The table below lists the net spin moment per atom and minimum optical phonon frequency of 12 crystals that contain manganese, as calculated with PBE in the unnamed plane-wave code.

| crystal | net moment per atom (μB) | min. optical phonon at Γ (cm⁻¹) |
|---|---|---|
| Mn3Co2Ni (P4/mmm) | 2.142 | 137.1 |
| Mn6GaAuC2 (P4/mmm) | 1.440 | 91.8 |
| Mn2AlGa (Pmmm) | 1.210 | 146.3 |
| BaMnBiAs (I4/mmm) | 0.000 | 36.8 |
| MnIn2O4 (spinel) | 0.000 | 79.4 |
| MnGa2FeF10 (C2/m) | 0.643 | 37.1 |
| MnBiO3 (R3) | 0.200 | 82.3 |
| MnNi2Ge (Heusler) | 0.984 | 131.2 |
| MnAgO2 (P6_3/mmc) | 0.997 | 40.0 |
| MnNi6O8 (Fm-3m) | 0.919 | 110.9 |
| BaMnBiSb (I4/mmm) | 0.000 | 14.8 |
| MnFeW2 (P4/mmm) | 0.558 | 112.1 |

A mean net spin moment per atom of 0.067 μB is obtained for the 3 crystals that contain bismuth, against 0.988 μB for all others. The data indicate that minimum optical phonon frequency and net spin moment per atom tend to increase together. A higher minimum optical phonon frequency is mostly accompanied by a larger net spin moment per atom. This does not hold for MnFeW2 and MnAgO2. The minimum optical phonon frequency is 112.1 cm⁻¹ for MnFeW2 and 40.0 cm⁻¹ for MnAgO2, whereas the net spin moment per atom is 0.558 μB for MnFeW2 and 0.997 μB for MnAgO2, so that the net spin moment per atom of MnFeW2 is smaller.